This table covers 8 point defects in crystals that contain zirconium. For each, it gives the change in volume per atom, distance to the site's neighbours and gap between filled and empty levels, calculated with PBEsol in VASP 6.6.1.

| crystal | crystal structure | defect | change in volume (%) | mean distance to neighbours (Å) | gap between filled and empty levels (eV) |
|---|---|---|---|---|---|
| ZrGeTe | P4/nmm | 12.5% Hf | -0.2 | 2.9238 | 0.00 |
| Zr4Ru2N | Fd-3m | Ti-doped, cell of 28 atoms | -1.2 | 2.6001 | 0.00 |
| Zr2HfTiO8 | Cmmm | P-doped, cell of 24 atoms | 5.7 | 2.4653 | 0.32 |
| ZrSiC2 | P6_3mc | 12.5% Sc, +1% biaxial strain in the (0001) plane | -0.1 | 2.1669 | 0.00 |
| ZrHfO4 | P2_1 | 12.5% N | 1.1 | 2.1340 | 0.19 |
| ZrHfTi2O8 | Cm | 25% Pd | 0.8 | 1.9983 | 1.64 |
| Zr3SiO8 | P-43m | Hf-doped, cell of 48 atoms | 1.7 | 1.9782 | 3.96 |
| Zr3Ge3N8 | R-3m | 16.7% Nb | -0.6 | 1.9748 | 0.00 |

Crystals with a larger change in volume per atom tend to have a larger gap between filled and empty levels. Compare P-doped Zr2HfTiO8 with ZrHfTi2O8 with 25% Pd. The change in volume per atom of P-doped Zr2HfTiO8 is larger, at 5.7 % against 0.8 %. But its gap between filled and empty levels is smaller, at 0.32 eV against 1.64 eV. On average, the gap between filled and empty levels is 1.53 eV for the 4 crystals that contain oxygen. For the rest, it is 0.00 eV.